**Calculated gap between filled and empty levels and defect formation energy of point defects in crystals that contain selenium**

Calculated values of the gap between filled and empty levels and defect formation energy for 12 point defects in crystals that contain selenium are summarized below. The calculations used r2SCAN as implemented in the unnamed plane-wave code.

<table>
<tr><th>crystal</th><th>crystal structure</th><th>defect</th><th>gap between filled and empty levels (eV)</th><th>defect formation energy (eV)</th></tr>
<tr><td>CdHgTeSe</td><td>P3m1</td><td>F interstitial, cell of 37 atoms</td><td>0.00</td><td>−2.0</td></tr>
<tr><td>Hg6TeSe5</td><td>P3m1</td><td>Hg vacancy (site 3 of 6), cell of 35 atoms</td><td>0.00</td><td>2.0</td></tr>
<tr><td>HfTiSe4</td><td>Pc</td><td>Ti vacancy, cell of 23 atoms</td><td>0.00</td><td>5.2</td></tr>
<tr><td>SnPb6Se6S</td><td>R3m</td><td>Pb vacancy (site 3 of 6), cell of 41 atoms</td><td>0.00</td><td>2.0</td></tr>
<tr><td>Sn3Te2Se</td><td>P-3m1</td><td>Te interstitial, cell of 25 atoms</td><td>0.00</td><td>2.5</td></tr>
<tr><td>Zr2Sn2SeS7</td><td>Cm</td><td>Se interstitial, cell of 25 atoms</td><td>0.40</td><td>0.8</td></tr>
<tr><td>W2MoSeS5</td><td>–</td><td>S-on-W antisite (next to 5 S and 1 Se), sheet, cell of 27 atoms</td><td>0.42</td><td>6.1</td></tr>
<tr><td>Cd6TeSe5</td><td>P3m1</td><td>Te-on-Se antisite (site 5 of 5), cell of 36 atoms</td><td>0.58</td><td>0.4</td></tr>
<tr><td>Cd5Te2SeS2</td><td>R3m</td><td>S vacancy (site 2 of 2), cell of 29 atoms</td><td>0.62</td><td>2.9</td></tr>
<tr><td>Zn4SeS3</td><td>P3m1</td><td>S vacancy (site 1 of 3), cell of 31 atoms</td><td>1.55</td><td>4.3</td></tr>
<tr><td>BeCd3Se2S2</td><td>Cmm2</td><td>Cd-on-Be antisite, cell of 32 atoms</td><td>1.69</td><td>0.4</td></tr>
<tr><td>Zn5Se2S3</td><td>R3m</td><td>S vacancy (site 3 of 3), cell of 29 atoms</td><td>1.73</td><td>4.1</td></tr>
</table>

The values of the defect formation energy span a range between the F interstitial in CdHgTeSe, at −2.0 eV, and the S-on-W antisite in W2MoSeS5, at 6.1 eV. Sorting the crystals by gap between filled and empty levels does not bring any clear order into their defect formation energies. Averaged over the 4 crystals that contain cadmium, the defect formation energy is 0.4 eV. For the remaining crystals, the average is 3.4 eV.

Defect energies are for neutral defects, with atoms exchanged with the pure elements.